Density of states near the Fermi level and work function across films that contain tungsten

I ran PBE calculations in Quantum ESPRESSO 7.5 for 8 films that contain tungsten. The table gives their density of states near the Fermi level and work function.

| crystal | crystal structure | film | DOS within 0.2 eV of the Fermi level (states/eV per atom) | work function (eV) |
|---|---|---|---|---|
| TaWMo(110) | Fmm2 | 5.3 Å | 1.087 | 4.119 |
| WMoN(110) | Imma | 7.5 Å | 0.615 | 4.317 |
| W2MoSi5Ge(010) | Cm | 9.2 Å | 0.564 | 4.340 |
| WSiC2(11-20) | P6_3mc | 7.8 Å | 0.297 | 4.638 |
| TaPtWSi2Ge(100) | – | 8 Å, Pt at the surface | 0.667 | 4.785 |
| WSi3C4(11-20) | P3m1 | 7.8 Å | 0.266 | 4.791 |
| CoWP(010) | Pnma | 7.5 Å | 0.991 | 4.804 |
| PtW(001) | Pmma | 5.0 Å | 0.787 | 5.071 |

The largest work function belongs to PtW(001), with 5.071 eV. The smallest belongs to TaWMo(110), with 4.119 eV. Sorting by work function doesn't bring the density of states near the Fermi level into any clear order. Averaged over the 3 crystals that contain molybdenum, the work function is 4.259 eV. For the rest it is 4.818 eV.